**Table of maximum gap near the Fermi level and substitution energy for silicon-doped crystals**

Each of the 14 silicon-doped crystals below is given with its maximum gap near the Fermi level and substitution energy. These were calculated with PBE in VASP.

| crystal | crystal structure | defect | max. gap near the Fermi level (eV) | substitution energy (eV) |
|---|---|---|---|---|
| NaSnP | Cmc2_1 | Si-doped, +1% biaxial strain in the (10-10) plane, cell of 24 atoms | 0.348 | 1.5 |
| AlGa5N6 | Cm | Si-doped, cell of 48 atoms | 2.080 | 0.0 |
| AlGaIn2O6 | P-6m2 | Si-doped, cell of 30 atoms | 1.442 | -0.8 |
| Mg3BN3 | P6_3/mmc | Si-doped, cell of 56 atoms | 0.477 | 2.7 |
| AlInCu2O4 | P-3m1 | Si-doped, cell of 32 atoms | 0.559 | 3.0 |
| AlGa3O6 | Cm | Si-doped, cell of 30 atoms | 2.392 | -0.7 |
| AlCuS2 | I-42d | Si-doped, cell of 32 atoms | 1.040 | 2.9 |
| HgSb2O6 | P-31m | Si-doped, cell of 27 atoms | 0.676 | -1.5 |
| MgAlGaO4 | R3m | Si-doped, cell of 28 atoms | 1.308 | 3.1 |
| AlN | zinc blende | Si-doped, cell of 54 atoms | 1.173 | 8.5 |
| BAs | – | Si-doped, sheet, cell of 32 atoms | 0.343 | 0.9 |
| Al2GaAs3 | P3m1 | Si-doped, cell of 48 atoms | 0.595 | 1.3 |
| GaSe | – | Si-doped, sheet, cell of 36 atoms | 1.553 | 1.7 |
| AlTlF4 | I4/mcm | Si-doped, cell of 24 atoms | 3.623 | 3.5 |

Of these crystals, Si-doped AlTlF4 has the largest maximum gap near the Fermi level, at 3.623 eV. Si-doped BAs has the smallest maximum gap near the Fermi level, at 0.343 eV. The maximum gap near the Fermi level does not follow the substitution energy in any clear way. The 9 crystals that contain aluminium have a mean maximum gap near the Fermi level of 1.579 eV. The rest average 0.679 eV. The defects are neutral. Their energies are for atoms exchanged with the pure elements.